Calculated Fermi velocity and formation energy for crystals of three elements

Below are Fermi velocity and formation energy of 7 crystals of three elements. None of the values is measured. They were computed in VASP with PBE. Mean atomic mass comes from the chemical formula, not from the calculations.

\begin{tabular}{lrrr}
\hline
crystal & mean Fermi velocity (×10⁵ m/s) & mean atomic mass (u) & formation energy (eV/atom) \\
\hline
NiPdRu (Fmm2) & 2.834 & 88.7 & 0.30 \\
MnCoNi2 (Pmmm) & 2.684 & 57.8 & -0.01 \\
B2AsN (Cm) & 4.961 & 27.6 & -0.05 \\
AlAgTe2 (R3m) & 3.036 & 97.5 & -0.25 \\
ScInAg2 (Heusler) & 6.082 & 93.9 & -0.31 \\
LiCeBi (half-Heusler) & 1.011 & 118.7 & -0.42 \\
ZnCdPt2 (P4/mmm) & 10.218 & 142.0 & -0.44 \\
\hline
\end{tabular}

- Sorting by formation energy roughly reverses the order by mean atomic mass. The crystals with a higher formation energy mostly show a lower mean atomic mass.
- Compare NiPdRu with B2AsN. The formation energy of NiPdRu is higher, at 0.30 eV/atom against -0.05 eV/atom. The mean atomic mass of NiPdRu is higher, at 88.7 u against 27.6 u. This breaks the trend.
- For formation energy, NiPdRu leads with 0.30 eV/atom. ZnCdPt2 comes last with -0.44 eV/atom.